# Elastic constants C11 for a set of crystals of space group R3m

Calculations with PET-MAD-S 1.6 in UPET were performed for 16 crystals of space group R3m, and the resulting elastic constants C11 are collected in the table below. Unlike the other columns, the mean atomic mass was not calculated but derived from the formula.

| crystal | mean atomic mass (u) | C11 (GPa) |
|---|---|---|
| LiPTe2 | 73.3 | 23 |
| GeBi2Te2Se2 | 129.1 | 52 |
| Mg2ZnHgTe4 | 103.1 | 62 |
| AlGaIn2Sb4 | 101.7 | 79 |
| Mg2Cd2HgS5 | 63.4 | 85 |
| Al2InBSb4 | 83.3 | 87 |
| CdPbP2 | 95.4 | 90 |
| Si3Ge2Sn5 | 82.3 | 92 |
| Si4GeSn3 | 67.6 | 101 |
| Si3Ge5Pb2 | 86.2 | 101 |
| AlGa3SbP5 | 51.3 | 115 |
| Al3In2As3P2 | 59.7 | 119 |
| Ga4P3N | 48.2 | 168 |
| Si9C | 26.5 | 173 |
| VTlC2 | 69.8 | 190 |
| MoSiC2 | 37.0 | 384 |

Crystals with a higher elastic constant C11 mostly have a lower mean atomic mass. Si3Ge5Pb2 and Mg2Cd2HgS5 run against this tendency. Although Si3Ge5Pb2 has the higher elastic constant C11 (101 GPa, compared with 85 GPa for Mg2Cd2HgS5), its mean atomic mass of 86.2 u is higher than the 63.4 u of Mg2Cd2HgS5. The mean elastic constant C11 is 249 GPa among the 3 crystals that contain carbon and 90 GPa among those that do not.